The table below lists the formation energy, lattice parameter a and density of states near the Fermi level of 6 crystals of space group P4/mbm, calculated with r2SCAN+SOC in the unnamed code.

```
crystal   formation energy (eV/atom)  a (Å)  DOS within 0.2 eV of the Fermi level (states/eV per atom)
Th3Pb2                         -0.46   8.57                                                        0.9
Th3Al2                         -0.28   8.54                                                        1.1
Th3Ge2                         -0.76   8.00                                                        0.8
Th3Si2                         -0.70   7.85                                                        0.8
Zr2TaGe2                       -0.79   6.97                                                        0.4
Zr2WSi2                        -0.78   6.70                                                        0.3
```

A larger lattice parameter a mostly went together with a higher density of states near the Fermi level. Th3Pb2 and Th3Al2 went against this trend. Th3Pb2 had the larger lattice parameter a of the two (8.57 Å against 8.54 Å), yet its density of states near the Fermi level was lower: 0.9 states/eV per atom against 1.1 states/eV per atom. The lattice parameter a ranged from 6.70 Å for Zr2WSi2 to 8.57 Å for Th3Pb2.